For 17 crystals of space group Im-3, we collect here the net spin moment per atom and volume per atom as obtained from PBE calculations carried out in VASP. The mean atomic mass simply reflects the formula of each crystal and is not a calculated result.

```
crystal	net moment per atom (μB)	volume per atom (Å³)	mean atomic mass (u)
LaMn4Bi12	0.72	29.30	169
CaV4Sb12	0.55	26.31	100
EuOs4Sb12	0.36	24.64	140
BaMn4Sb12	0.35	24.34	107
LuMn4P12	0.28	14.52	45
CaCu3Ru4O12	0.18	10.43	41
NaFe4Sb12	0.18	22.93	100
NaFe4As12	0.17	17.17	67
BaCu3Ru4O12	0.14	10.74	46
LaFe4As12	0.03	17.19	74
CaNi4Sb12	0.00	23.77	102
LaCo4P12	0.00	14.08	44
NaCo4Sb12	0.00	22.71	101
Y12Co6Pb	0.00	24.09	86
BaIn12Ni4	0.00	26.69	103
Y12InCo6	0.00	23.93	81
Co4SnSb12	0.00	22.85	107
```

Of all entries, LaMn4Bi12 shows the largest volume per atom and CaCu3Ru4O12 the smallest. A larger volume per atom generally goes along with a higher mean atomic mass in this set. An example of an exception is provided by CaV4Sb12 and Co4SnSb12. The volume per atom is larger for CaV4Sb12 (26.31 Å³) than for Co4SnSb12 (22.85 Å³), but the mean atomic mass is lower for CaV4Sb12, at 100 u against 107 u. If we separate the 7 crystals that contain antimony from the rest, their mean volume per atom is 23.94 Å³, against 18.81 Å³ for the others.

As a rule, PBE slightly overestimates volumes, which makes the resulting densities slightly too low.